### Table of minimum direct gap, mean nearest-neighbour distance and density for crystals of space group C2 that contain oxygen

What follows are calculated minimum direct gap, mean nearest-neighbour distance and density for 7 crystals of space group C2 that contain oxygen. I did the calculations in SIESTA at the PBE level.

```
crystal,minimum direct gap (eV),mean nearest-neighbour distance (Å),density (g/cm³)
Zn2CdO3,0.31,2.04,5.86
Zn2SnO3,0.56,2.03,5.63
LaTa2AlO8,3.46,1.94,6.80
YScSi2O7,4.77,1.74,3.67
ScInSi2O7,3.41,1.74,4.07
Si2SnO6,3.16,1.68,3.56
Si2GeO6,4.41,1.66,3.20
```

I get the highest density for LaTa2AlO8 (6.80 g/cm³) and the lowest density for Si2GeO6 (3.20 g/cm³). I see a general trend: a larger mean nearest-neighbour distance usually comes with a higher density. I'd point out Zn2CdO3 and LaTa2AlO8 as a counterexample. Zn2CdO3 has a mean nearest-neighbour distance of 2.04 Å and LaTa2AlO8 one of 1.94 Å, while their densities are 5.86 g/cm³ and 6.80 g/cm³, so the density of Zn2CdO3 is lower. If I take only the 4 crystals that contain silicon, the density averages 3.62 g/cm³. The others average 6.10 g/cm³. As usual for PBE, the volumes are likely slightly larger than measured and the densities slightly too low.